**Films that contain aluminium: density of states near the Fermi level and work function**

Below are the density of states near the Fermi level and work function of 10 films that contain aluminium. All values were calculated with LDA using VASP. For the geometry, we relied on structures relaxed earlier with PBE.

```
crystal       crystal structure    film  DOS within 0.2 eV of the Fermi level (states/eV per atom)  work function (eV)
Zr3Al(111)           Cu3Au type  10.1 Å                                                       1.52               4.328
Ti2AlGa(110)               Pmmm   9.3 Å                                                       1.16               4.523
Al3In(100)               I4/mmm   4.2 Å                                                       0.61               4.497
Al2CoCu(110)               Cmme   8.5 Å                                                       0.52               4.893
YAlGe(100)                 Cmcm   6.1 Å                                                       0.48               3.719
Al5Cd(001)                 P2/m  21.6 Å                                                       0.44               4.221
Al2NiCu(110)             P4/mmm   6.2 Å                                                       0.42               4.945
MgAl2(010)                 Cmmm  18.9 Å                                                       0.41               3.985
Al5W(10-10)              P6_322  12.8 Å                                                       0.36               4.311
AlBAs2(110)                C2/m  10.5 Å                                                       0.33               4.972
```

Put side by side, the work function and density of states near the Fermi level values show no clear pattern.